### Antimony-doped crystals that contain nitrogen: distance to the site's neighbours and change in volume per atom

For 8 antimony-doped crystals that contain nitrogen, the distance to the site's neighbours and change in volume per atom below were computed with CHGNet 0.3.0 using the chgnet package.

| crystal | crystal structure | defect | mean distance to neighbours (Å) | change in volume (%) |
|---|---|---|---|---|
| ScN | rock salt | Sb-doped, cell of 32 atoms | 2.218 | 0.02 |
| LiGe2N3 | Cmc2_1 | Sb-doped, cell of 36 atoms | 2.035 | 2.05 |
| Si3N4 | P6_3/m | Sb-doped, cell of 28 atoms | 1.965 | 4.28 |
| Al3GaP2N2 | Pm | Sb-doped, cell of 32 atoms | 2.598 | 1.98 |
| WMo3N4 | P-3m1 | Sb-doped, cell of 32 atoms | 2.333 | 1.13 |
| ZnGeN2 | R3m | Sb-doped, cell of 28 atoms | 2.083 | 3.08 |
| Mg4Si2GeSnN8 | P1 | Sb-doped, cell of 32 atoms | 2.020 | 3.71 |
| TiPN3 | Amm2 | Sb-doped, cell of 30 atoms | 2.044 | 0.99 |

The largest change in volume per atom belongs to Sb-doped Si3N4 (4.28 %), the smallest to Sb-doped ScN (0.02 %). Where the change in volume per atom is larger, the distance to the site's neighbours tends to be smaller. Compare Sb-doped Al3GaP2N2 and Sb-doped ScN: the change in volume per atom is 1.98 % against 0.02 %, so larger for Sb-doped Al3GaP2N2, but the distance to the site's neighbours of Sb-doped Al3GaP2N2, 2.598 Å, is larger than the 2.218 Å of Sb-doped ScN.